## Crystals of space group P3m1, with formation energies

Given below are formation energies of 10 crystals of space group P3m1, as calculated with PBEsol using VASP. No calculation was needed for the mean atomic mass, which follows directly from the formula.

| crystal | mean atomic mass (u) | formation energy (eV/atom) |
|---|---|---|
| ZnHg2Se3 | 117.25 | -0.32 |
| In6Sb3As2P | 102.92 | -0.10 |
| Ga2In2Sb3P | 95.67 | -0.10 |
| ZnCdNiSn | 88.80 | -0.04 |
| ScAlIn4As5N | 76.65 | -0.24 |
| Hf2Si4Ge3C3 | 60.27 | 0.06 |
| Si4Ge2SnC | 48.54 | 0.41 |
| FeCoO2 | 36.69 | -0.74 |
| Si4Sn3C9 | 36.04 | 1.00 |
| Ti3Al3C4 | 27.26 | -0.24 |

The mean atomic mass and the formation energy appear unrelated here. The mean formation energy is 0.49 eV/atom for the 3 crystals that contain silicon and -0.25 eV/atom for all others. The mean atomic mass of FeCoO2 (36.69 u) is close to that of Si4Sn3C9 (36.04 u). Their formation energy, however, is -0.74 eV/atom and 1.00 eV/atom respectively. Of all entries, Si4Sn3C9 has the highest formation energy (1.00 eV/atom) and FeCoO2 the lowest (-0.74 eV/atom).